**The densities of states near the Fermi level of crystals that contain tantalum from calculation**

Calculations with optB88-vdW in SIESTA gave the densities of states near the Fermi level for 12 crystals that contain tantalum, which are tabulated below. The geometries were taken from an earlier relaxation with PBE. The mean atomic mass in the table was obtained directly from the formula and not from the calculations.

```json
[
  {"crystal": "ScTaB4 (Pmmm)", "DOS within 0.2 eV of the Fermi level (states/eV per atom)": 0.113, "mean atomic mass (u)": 44.86},
  {"crystal": "Sr2TiTaO6 (P4/mmm)", "DOS within 0.2 eV of the Fermi level (states/eV per atom)": 0.218, "mean atomic mass (u)": 50.01},
  {"crystal": "TaAuPb2O6 (Fm-3m)", "DOS within 0.2 eV of the Fermi level (states/eV per atom)": 0.264, "mean atomic mass (u)": 88.83},
  {"crystal": "Ta2WSi6 (C222)", "DOS within 0.2 eV of the Fermi level (states/eV per atom)": 0.285, "mean atomic mass (u)": 79.36},
  {"crystal": "Ta2MoSi6 (C222)", "DOS within 0.2 eV of the Fermi level (states/eV per atom)": 0.308, "mean atomic mass (u)": 69.60},
  {"crystal": "Ta2NbC3 (P-3m1)", "DOS within 0.2 eV of the Fermi level (states/eV per atom)": 0.315, "mean atomic mass (u)": 81.81},
  {"crystal": "TiTaAlC (P6_3mc)", "DOS within 0.2 eV of the Fermi level (states/eV per atom)": 0.349, "mean atomic mass (u)": 66.95},
  {"crystal": "Ta3NbSi4 (Pmm2)", "DOS within 0.2 eV of the Fermi level (states/eV per atom)": 0.373, "mean atomic mass (u)": 93.51},
  {"crystal": "Ta2VSi6 (C222)", "DOS within 0.2 eV of the Fermi level (states/eV per atom)": 0.396, "mean atomic mass (u)": 64.59},
  {"crystal": "TaNbW2 (P2/m)", "DOS within 0.2 eV of the Fermi level (states/eV per atom)": 0.676, "mean atomic mass (u)": 160.38},
  {"crystal": "Ta2Ni (I4/mcm)", "DOS within 0.2 eV of the Fermi level (states/eV per atom)": 1.022, "mean atomic mass (u)": 140.20},
  {"crystal": "TiTa3 (Fm-3m)", "DOS within 0.2 eV of the Fermi level (states/eV per atom)": 1.751, "mean atomic mass (u)": 147.68}
]
```

In general, a higher density of states near the Fermi level went together with a higher mean atomic mass, although not in every case. The comparison of Ta2VSi6 with TaAuPb2O6 ran counter to this: a density of states near the Fermi level of 0.396 states/eV per atom against 0.264 states/eV per atom came with a mean atomic mass of 64.59 u against 88.83 u, so the mean atomic mass of Ta2VSi6 was lower. The extremes of the density of states near the Fermi level were 1.751 states/eV per atom for TiTa3 and 0.113 states/eV per atom for ScTaB4.